We calculated the formation energies for 10 crystals that contain scandium, using RPA@r2SCAN in VASP 6.6.1, and collected the results in the table that follows. The starting point is a set of structures relaxed with r2SCAN, a different method from the one behind these results. Unlike the other columns, the mean atomic mass follows from the formula alone.

```
crystal                formation energy (eV/atom)  mean atomic mass (u)
ScRhTe (half-Heusler)                      -1.133                  91.8
LaScAl2O6 (P-3m1)                          -3.388                  33.4
Sc2TiN3 (P-3m1)                            -1.973                  30.0
Sc3GaO (Pm-3m)                             -1.562                  44.1
ScCuS2 (P-4m2)                             -1.372                  43.2
ScAlO3 (R3c)                               -3.580                  24.0
ScIn2N3 (Immm)                             -0.588                  52.8
ScRhS (half-Heusler)                       -1.057                  60.0
CuScO2 (P6_3/mmc)                          -2.636                  35.1
ScRhSe (half-Heusler)                      -1.079                  75.6
```

Looking across the table, a higher formation energy tends to come with a higher mean atomic mass. An exception is ScIn2N3: its formation energy is higher than that of ScRhTe (-0.588 eV/atom against -1.133 eV/atom), yet its mean atomic mass is lower (52.8 u against 91.8 u). The 4 crystals that contain oxygen have a mean formation energy of -2.792 eV/atom, while the others average -1.200 eV/atom.